Computed formation energy, c-axis product of resistivity and mean free path and lattice parameter a for crystals of space group P4/nmm that contain copper

We ran PBEsol in VASP on 8 crystals of space group P4/nmm that contain copper. What came out is the formation energy, c-axis product of resistivity and mean free path and lattice parameter a you see in the table. Don't count the mean atomic mass as a result. It comes from the formula alone.

```
crystal  formation energy (eV/atom)  c-axis product of resistivity and mean free path (×10⁻¹⁶ Ω m²)  mean atomic mass (u)   a (Å)
Cu2Ag                        0.1741                                                           7.821                    78  3.5950
TiCuMo                      -0.1646                                                          15.009                    69  3.1200
Cu2Sn                       -0.0268                                                           9.670                    82  3.8646
CuW                          0.3500                                                          16.662                   124  3.1770
TiNbCu                      -0.0863                                                          15.949                    68  3.1862
InCu2                        0.0419                                                           7.843                    81  3.7757
ZrCu                        -0.1321                                                          13.216                    77  3.2588
AlCu2                       -0.0595                                                           8.235                    51  3.5925
```

Put the c-axis product of resistivity and mean free path next to the lattice parameter a. Mostly, when one goes up, the other goes down. The trend isn't perfect. Compare Cu2Sn with Cu2Ag. C-axis product of resistivity and mean free path: 9.670 ×10⁻¹⁶ Ω m² and 7.821 ×10⁻¹⁶ Ω m². Lattice parameter a: 3.8646 Å and 3.5950 Å. So Cu2Sn has the larger c-axis product of resistivity and mean free path, but its lattice parameter a is larger. Which crystal has the largest c-axis product of resistivity and mean free path? That's CuW, at 16.662 ×10⁻¹⁶ Ω m². The smallest belongs to Cu2Ag, at 7.821 ×10⁻¹⁶ Ω m².